Below are the formation energy and band gap of 10 crystals of space group R3m that contain arsenic. We calculated them with r2SCAN, using VASP.

| crystal | formation energy (eV/atom) | band gap (eV) |
|---|---|---|
| Ga7Sb2As5 | -0.36 | 0.00 |
| Al2GaIn2As5 | -0.47 | 0.61 |
| In7Sb2As5 | -0.33 | 0.00 |
| Ga2In3Sb2As3 | -0.29 | 0.00 |
| Ga7Sb6As | -0.25 | 0.00 |
| Ga5As2P2N | -0.33 | 0.00 |
| AlInBiAs | -0.23 | 0.00 |
| Al7Sb2As5 | -0.49 | 0.79 |
| Ga3In2As5 | -0.40 | 0.19 |
| GaIn6As6N | -0.18 | 0.00 |

The formation energy ranges from -0.49 eV/atom for Al7Sb2As5 to -0.18 eV/atom for GaIn6As6N. Here band gap and formation energy mostly move in opposite directions. A larger band gap usually comes with a lower formation energy.